### Crystals that contain sulfur: density, mean nearest-neighbour distance, band gap and formation energy

The table below lists the density, mean nearest-neighbour distance, band gap and formation energy of 10 crystals that contain sulfur, all calculated with rev-vdW-DF2 in VASP 6.6.1.

```json
[
  {"crystal": "Zn3CS (R32)", "density (g/cm³)": 5.0, "mean nearest-neighbour distance (Å)": 2.1249, "band gap (eV)": 1.42, "formation energy (eV/atom)": 0.07},
  {"crystal": "GeSnSe2S2 (P1)", "density (g/cm³)": 4.2, "mean nearest-neighbour distance (Å)": 2.3373, "band gap (eV)": 1.22, "formation energy (eV/atom)": -0.31},
  {"crystal": "Nb4Te7S (P3m1)", "density (g/cm³)": 7.1, "mean nearest-neighbour distance (Å)": 2.6844, "band gap (eV)": 0.00, "formation energy (eV/atom)": -0.51},
  {"crystal": "TiSn3Se5S3 (P3m1)", "density (g/cm³)": 5.1, "mean nearest-neighbour distance (Å)": 2.6296, "band gap (eV)": 0.28, "formation energy (eV/atom)": -0.59},
  {"crystal": "GaIn3S4 (Cm)", "density (g/cm³)": 4.4, "mean nearest-neighbour distance (Å)": 2.4679, "band gap (eV)": 0.67, "formation energy (eV/atom)": -0.61},
  {"crystal": "CrS2 (CdI2 type)", "density (g/cm³)": 3.8, "mean nearest-neighbour distance (Å)": 2.3390, "band gap (eV)": 0.00, "formation energy (eV/atom)": -0.69},
  {"crystal": "ReMoS4 (P-6m2)", "density (g/cm³)": 6.4, "mean nearest-neighbour distance (Å)": 2.4084, "band gap (eV)": 0.00, "formation energy (eV/atom)": -0.71},
  {"crystal": "TiSnS4 (C2/m)", "density (g/cm³)": 3.9, "mean nearest-neighbour distance (Å)": 2.4775, "band gap (eV)": 0.00, "formation energy (eV/atom)": -0.92},
  {"crystal": "NbMo3Se3S5 (P3m1)", "density (g/cm³)": 5.6, "mean nearest-neighbour distance (Å)": 2.4702, "band gap (eV)": 0.00, "formation energy (eV/atom)": -0.93},
  {"crystal": "SiPbS2F2 (Pmn2_1)", "density (g/cm³)": 4.5, "mean nearest-neighbour distance (Å)": 2.0351, "band gap (eV)": 1.59, "formation energy (eV/atom)": -1.50}
]
```

Crystals with a larger band gap tend to have a smaller mean nearest-neighbour distance, though the trend is not strict. This does not hold for TiSn3Se5S3 and CrS2: the band gap of TiSn3Se5S3 is larger (0.28 eV compared with 0.00 eV), but its mean nearest-neighbour distance is larger, 2.6296 Å against 2.3390 Å.